Calculated mean nearest-neighbour distance, density and minimum direct gap of crystals of space group P3m1

The mean nearest-neighbour distance, density and minimum direct gap of 10 crystals of space group P3m1 are listed below. They were computed with VASP, using PBE+D3(BJ).

| crystal | mean nearest-neighbour distance (Å) | density (g/cm³) | minimum direct gap (eV) |
|---|---|---|---|
| ScAlO3 | 1.8809 | 3.57 | 3.58 |
| YAlO3 | 1.9634 | 4.52 | 3.05 |
| LaAlO3 | 2.0450 | 5.37 | 2.63 |
| BeCdSeS | 2.2780 | 4.71 | 0.98 |
| W2Te3Se | 2.6647 | 9.95 | 0.96 |
| AlGa2InSe4 | 2.5133 | 4.83 | 0.86 |
| Ga7InSe7S | 2.4745 | 4.99 | 0.77 |
| ZrHfTiS6 | 2.5044 | 4.59 | 0.36 |
| ZnPbSeS | 2.5532 | 6.31 | 0.32 |
| CuAuIBr | 2.6920 | 7.55 | 0.15 |

Of all crystals in the table, ScAlO3 has the largest minimum direct gap, at 3.58 eV. The smallest minimum direct gap belongs to CuAuIBr, at 0.15 eV. As a tendency, the minimum direct gap is smaller in crystals whose mean nearest-neighbour distance is larger. This does not hold for every pair.

W2Te3Se does not fit the pattern when set beside ZrHfTiS6. Its mean nearest-neighbour distance is larger (2.6647 Å against 2.5044 Å). Its minimum direct gap is larger (0.96 eV against 0.36 eV). Along ScAlO3 3.58 eV, YAlO3 3.05 eV, LaAlO3 2.63 eV, one element is replaced by the next one down its group. Each step lowers the minimum direct gap.

Whether each crystal can be made is not settled by such calculations. Some of them exist only on paper.